For 7 crystals that contain lithium, the mean nearest-neighbour distance and band gap given here were obtained from LDA calculations carried out with GPAW 26.7.0.

| crystal | structure | mean nearest-neighbour distance (Å) | band gap (eV) |
|---|---|---|---|
| LiF | zinc blende | 1.85 | 7.64 |
| NaLi2P | Heusler | 2.65 | 1.30 |
| LiScO2 | P4_12_12 | 1.94 | 4.33 |
| Li4Cl3F | Pm-3m | 2.40 | 5.52 |
| LiMg2Sn | Cm | 2.96 | 0.00 |
| LiMg2Ag3 | P-3m1 | 2.73 | 0.00 |
| Li2Pt | P6/mmm | 2.46 | 0.00 |

The mean nearest-neighbour distance is largest for LiMg2Sn, at 2.96 Å, and smallest for LiF, at 1.85 Å. The band gap and the mean nearest-neighbour distance tend to move in opposite directions: where the band gap is larger, the mean nearest-neighbour distance is mostly smaller. The tendency does not hold for every pair. NaLi2P has the larger band gap (1.30 eV against 0.00 eV for Li2Pt), yet its mean nearest-neighbour distance of 2.65 Å is larger than that of Li2Pt, at 2.46 Å.

Measured band gaps are usually larger than the ones LDA gives.